The table below holds the Fermi velocity and density of states near the Fermi level of 14 crystals of two elements, obtained from r2SCAN calculations performed in GPAW 26.7.0. The crystal structures were relaxed beforehand with LDA. The mean atomic mass is not a calculated result but follows from the chemical formula.

| crystal | structure | mean atomic mass (u) | mean Fermi velocity (×10⁵ m/s) | DOS within 0.2 eV of the Fermi level (states/eV per atom) |
|---|---|---|---|---|
| NiPt | R-3m | 127 | 5.22 | 0.681 |
| Ag3Hg | Cu3Au type | 131 | 14.12 | 0.238 |
| NiPt | P4/mmm | 127 | 4.35 | 0.960 |
| NbSi2 | I4/mmm | 50 | 7.29 | 0.285 |
| GaSi | I-4m2 | 49 | 12.52 | 0.379 |
| AgMo | WC type | 102 | 6.31 | 0.690 |
| Ge3C | P3m1 | 57 | 4.67 | 0.153 |
| GaSi | zinc blende | 49 | 8.21 | 0.541 |
| Ti3Hg | Cu3Au type | 86 | 2.45 | 1.128 |
| TiMo | Cmmm | 72 | 5.07 | 1.023 |
| MnTe | NiAs type | 91 | 3.04 | 0.942 |
| IrMo | WC type | 144 | 6.09 | 0.735 |
| TiMo | Cmme | 72 | 3.20 | 1.257 |
| TiMo | R-3m | 72 | 4.47 | 1.068 |

In most cases, the Fermi velocity is lower where the density of states near the Fermi level is higher. The trend does not hold for AgMo and Ge3C. Although the density of states near the Fermi level of AgMo is higher (0.690 states/eV per atom versus 0.153 states/eV per atom), its Fermi velocity, 6.31 ×10⁵ m/s, is higher than that of Ge3C, 4.67 ×10⁵ m/s. Among these crystals, the density of states near the Fermi level of TiMo (Cmme) is highest, at 1.257 states/eV per atom. That of Ge3C is lowest, at 0.153 states/eV per atom. The 4 crystals that contain titanium have a mean density of states near the Fermi level of 1.119 states/eV per atom, the others one of 0.560 states/eV per atom.